### Films with (110) faces: ionisation energy, band gap and mean nearest-neighbour distance

For 13 films with (110) faces, the table gives ionisation energy, band gap and mean nearest-neighbour distance. Everything in it was computed with r2SCAN+D3(BJ) in the unnamed code.

```
crystal       crystal structure                     film  ionisation energy (eV)  band gap (eV)  mean nearest-neighbour distance (Å)
HfO2(110)                P2_1/c                    7.2 Å                   6.250           4.49                               2.0113
ThGeO4(110)            I4_1/amd                   12.8 Å                   7.329           4.18                               1.8531
Mg2V2O7(110)               C2/m                   10.1 Å                   7.861           3.25                               1.7631
Sr2SnO4(110)               Cmce                    5.2 Å                   4.635           2.68                               2.1190
AlGa2N3(110)                  –  10 Å, Al at the surface                   5.691           2.23                               1.8723
LaSO(110)                  Cmce                   13.4 Å                   3.687           2.08                               2.2305
GaN(110)                      –  10 Å, Ga at the surface                   5.945           1.97                               1.9008
MgHgTe2(110)              I-42d                   13.7 Å                   5.597           1.70                               2.7634
SnO2(110)                rutile                   10.2 Å                   7.562           1.34                               2.0150
LiZnP(110)         half-Heusler                   14.2 Å                   4.181           1.33                               2.4195
SrCaSbI(110)             P4/mmm                    6.6 Å                   4.036           1.22                               3.1885
Ga2InN3(110)                  –  10 Å, In at the surface                   4.763           0.44                               1.9569
IrO2(110)              I4_1/amd                    5.5 Å                   5.793           0.33                               1.8641
```

The largest mean nearest-neighbour distance here belongs to SrCaSbI(110), at 3.1885 Å. The smallest mean nearest-neighbour distance belongs to Mg2V2O7(110), at 1.7631 Å. There is a general tendency for the mean nearest-neighbour distance to be smaller where the ionisation energy is higher, with some exceptions. It doesn't hold for SnO2(110) and AlGa2N3(110). With 7.562 eV against 5.691 eV, SnO2(110) has the higher ionisation energy of the two, yet its mean nearest-neighbour distance (2.0150 Å) is larger than that of AlGa2N3(110) (1.8723 Å). Compare AlGa2N3(110) (ionisation energy 5.691 eV, mean nearest-neighbour distance 1.8723 Å) with MgHgTe2(110) (ionisation energy 5.597 eV, mean nearest-neighbour distance 2.7634 Å): close in the first, clearly apart in the second.